Computed band gap on the k-point mesh and net spin moment per atom for crystals that contain arsenic

For 8 crystals that contain arsenic, the band gap on the k-point mesh and net spin moment per atom given in the table were obtained from r2SCAN calculations performed with VASP. All calculations were carried out on structures that had been relaxed beforehand using PBE+U. A gap below 0.1 eV counts as zero. The mean atomic mass is not a calculated result but follows directly from the chemical formula.

| crystal | gap on the k-point mesh (eV) | net moment per atom (μB) | mean atomic mass (u) |
|---|---|---|---|
| KCr3As5O19 (Cm) | 0.1 | 0.214 | 31 |
| LiMnAsO4 (Pnma) | 1.9 | 0.000 | 29 |
| TlNiAsO4 (C2/c) | 2.3 | 0.000 | 57 |
| Cr2CdAs2O10 (Fddd) | 0.0 | 0.267 | 35 |
| FeCu4As2O10 (P-1) | 0.0 | 0.118 | 36 |
| BaMn2As2O8 (R-3) | 2.2 | 0.000 | 40 |
| MnAsO2F2 (C2/c) | 0.8 | 0.666 | 33 |
| Ba2FeAs2O8 (C2/m) | 1.8 | 0.000 | 47 |

In general, a larger band gap on the k-point mesh goes along with a smaller net spin moment per atom in this set. For MnAsO2F2 and FeCu4As2O10 the tendency does not hold. With 0.8 eV, the band gap on the k-point mesh of MnAsO2F2 is larger than the 0.0 eV of FeCu4As2O10, yet its net spin moment per atom, 0.666 μB, is larger than 0.118 μB.

It should be kept in mind that calculations of this kind leave open whether every one of these crystals can be made, as some exist only on paper.